# Density of states near the Fermi level, maximum atomic spin moment and degree of spin polarisation near the Fermi level in a set of crystals that contain lanthanum

I calculated the density of states near the Fermi level, maximum atomic spin moment and degree of spin polarisation near the Fermi level of 8 crystals that contain lanthanum with LDA in VASP 6.6.1 and list the results in the table below. The mean atomic mass is taken from the formula of each crystal and does not come from the computations.

```
crystal     structure  DOS within 0.2 eV of the Fermi level (states/eV per atom)  max. spin moment of an atom (μB)  mean atomic mass (u)  degree of spin polarisation (%)
La2CoAuSb4      P-4m2                                                      0.716                              1.27                   128                             42.2
La2ScCr          Pmm2                                                      1.330                              2.87                    94                             16.5
La2ScFeSe6     P4/mmm                                                      0.754                              2.00                    85                             69.8
La2MnRuO6       Fm-3m                                                      0.298                              2.46                    53                             17.6
La2TiMnO6       Fm-3m                                                      0.291                              1.19                    48                             97.3
KLaRu2O6         Imm2                                                      0.867                              0.40                    48                              4.0
La2ScFeO6      P4/mmm                                                      0.367                              2.00                    47                             79.4
LaScTiAlO6         R3                                                      0.503                              0.71                    35                             96.5
```

I observe a tendency for the density of states near the Fermi level to decrease as the degree of spin polarisation near the Fermi level increases, with some exceptions. An exception: La2ScFeSe6 has a higher degree of spin polarisation near the Fermi level than La2MnRuO6 (69.8 % against 17.6 %), yet its density of states near the Fermi level of 0.754 states/eV per atom is higher than the 0.298 states/eV per atom of La2MnRuO6. I stress that calculations of this kind cannot tell whether every crystal here can be synthesised. Some are known only on paper.